Calculated maximum atomic spin moment and gap between filled and empty levels for 8 point defects in crystals that contain nitrogen. Method SCAN, program VASP. Crystal structures were relaxed with PBE before these calculations.

| crystal | crystal structure | defect | max. spin moment of an atom (μB) | gap between filled and empty levels (eV) |
|---|---|---|---|---|
| Si3N4 | I-43d | Ga-doped, cell of 28 atoms | 0.080 | 0.000 |
| ScAlN2 | P3m1 | Ge-doped, cell of 36 atoms | 0.290 | 0.689 |
| Ge3N4 | I-43d | N interstitial, cell of 29 atoms | 0.370 | 0.742 |
| ScAlGa2N4 | R3m | Ga vacancy (site 2 of 2), +0.8% biaxial strain in the (0001) plane, cell of 31 atoms | 0.381 | 0.000 |
| Si3Ge3N8 | R3 | Si vacancy, cell of 27 atoms | 0.565 | 0.589 |
| Al3InN4 | P3m1 | In vacancy, cell of 31 atoms | 0.581 | 0.000 |
| Sc3In2N5 | C2/m | 11.1% Ti | 0.621 | 0.000 |
| HfGeSn2N4 | Cm | V-doped, cell of 32 atoms | 0.872 | 0.210 |

Crystals that contain germanium: 3, mean gap between filled and empty levels 0.514 eV. All others: mean 0.138 eV. Checked maximum atomic spin moment against gap between filled and empty levels: no clear connection in these data.